Lattice parameter a and band gap of crystals of space group P4

I calculated lattice parameter a and band gap for 8 crystals of space group P4 with PBEsol, using VASP 6.6.1. The results are collected in the table below.

```
crystal           a (Å)  band gap (eV)
CrW2MoO12        5.1125            0.0
W3SeO12          5.1415            0.0
BaSrLa2Cu2B2O10  5.4852            0.0
TaV2PO10         6.2993            1.2
NbCrS2O10        6.4385            0.0
TaV2SbO10        6.7360            1.5
TaV2BiO10        6.7918            0.4
TaNbV2O10        6.7935            1.7
```

- Crystals with a larger lattice parameter a mostly have a larger band gap as well.
- NbCrS2O10 and TaV2PO10 are an exception. NbCrS2O10 has the larger lattice parameter a (6.4385 Å against 6.2993 Å). Yet its band gap is smaller, at 0.0 eV against 1.2 eV.
- The mean band gap is 1.2 eV for the 4 crystals that contain tantalum and 0.0 eV for those that do not.
- With lattice parameters a of 6.7360 Å and 6.7918 Å, TaV2SbO10 and TaV2BiO10 are nearly alike in this respect, but not in band gap, which is 1.5 eV and 0.4 eV.